# Calculated mean nearest-neighbour distance, band gap and energy above the bulk for sheets that contain sulfur

For 13 sheets that contain sulfur I calculated the mean nearest-neighbour distance, band gap and energy above the bulk with rev-vdW-DF2, using VASP. The results are in the table below.

| crystal | form | mean nearest-neighbour distance (Å) | band gap (eV) | energy above the bulk (J/m²) |
|---|---|---|---|---|
| NbS2 | 3 layers | 2.477 | 0.0 | 0.41 |
| TiSeS | 4 layers | 2.461 | 0.0 | 0.39 |
| CoSBr | 2 layers | 2.287 | 0.0 | 0.29 |
| TaSnSe2S2 | 2 layers | 2.535 | 0.0 | 0.32 |
| ZrHfTe2S2 | 2 layers | 2.655 | 0.0 | 0.35 |
| SnTeS | single layer | 2.745 | 0.0 | 0.34 |
| TaSeS | single layer | 2.518 | 0.0 | 0.39 |
| ReWMoS6 | single layer | 2.392 | 0.0 | 0.41 |
| CrPS4 | 2 layers | 2.115 | 0.6 | 0.31 |
| Ge4Se3S | 2 layers | 2.521 | 1.1 | 0.50 |
| MoTeS | single layer | 2.527 | 1.1 | 0.46 |
| ZnSnS2 | single layer | 2.439 | 1.7 | 0.28 |
| W3MoSeS7 | single layer | 2.422 | 1.7 | 0.37 |

Energy above the bulk does not follow mean nearest-neighbour distance in any obvious way in these data. The mean nearest-neighbour distance hardly separates TaSeS (2.518 Å) from Ge4Se3S (2.521 Å). The energy above the bulk does: 0.39 J/m² against 0.50 J/m².